The table lists maximum gap near the Fermi level and defect formation energy for 10 point defects in crystals that contain germanium, all calculated with r2SCAN in the unnamed code.

```
crystal,crystal structure,defect,max. gap near the Fermi level (eV),defect formation energy (eV)
Si3GeO8,P2/m,"Si-on-Ge antisite, cell of 48 atoms",4.984,-3.326
SiGeSn2O8,Cmm2,"Si-on-Sn antisite (site 2 of 2), cell of 24 atoms",2.181,-1.799
Si3Ge4Sn,P-4m2,"Ge-on-Sn antisite, cell of 32 atoms",0.489,-0.247
SiGe2SnO8,C2/m,"Sn-on-Ge antisite, cell of 36 atoms",2.946,0.329
CdAg2GeTe4,I-4,"Ag vacancy (site 1 of 2), cell of 31 atoms",0.503,0.658
Hf2GeSnO8,Immm,"O interstitial, cell of 37 atoms",3.078,1.583
TiPtGe,R3m,"Pt-on-Ge antisite, −0.5% biaxial strain in the (111) plane, cell of 24 atoms",0.382,2.337
K2Ge2Pb2O7,P-3,"O vacancy (2-fold site), cell of 25 atoms",3.354,3.718
GeSn3O8,Cmmm,"O vacancy (site 1 of 3), cell of 47 atoms",1.861,4.485
Si5GeN8,R-3m,"N interstitial, cell of 29 atoms",1.255,5.773
```

Comparing the defect formation energy with the maximum gap near the Fermi level row by row gives no clear pattern. For the 6 crystals that contain oxygen, the mean maximum gap near the Fermi level comes to 3.067 eV. The other crystals give a mean of 0.657 eV.

The defects are neutral, and their energies are for atoms exchanged with the pure elements.